Computed density of states near the Fermi level and work function for films that contain titanium

The table below lists the calculated density of states near the Fermi level and work function of 6 films that contain titanium. All values were obtained with BLYP in Quantum ESPRESSO. The calculations start from structures that had already been relaxed with PBE.

```
crystal        crystal structure                     film  DOS within 0.2 eV of the Fermi level (states/eV per atom)  work function (eV)
TiSi(100)                   Pnma                   13.1 Å                                                      0.564               2.750
TiN(110)               rock salt                   10.5 Å                                                      0.496               2.976
TiAl(11-20)              WC type                   10.1 Å                                                      0.894               3.107
Ti2Ta3C5(001)                  –  11 Å, Ti at the surface                                                      0.413               3.656
TiTa2C3(001)                Immm                    9.4 Å                                                      0.375               3.852
TiAl3(100)                I4/mmm                   11.5 Å                                                      0.658               3.955
```

Of all the entries, TiAl3(100) reaches the largest work function, 3.955 eV, whereas TiSi(100) shows the smallest, 2.750 eV. Within this table, the work function and the density of states near the Fermi level show no clear relation to each other.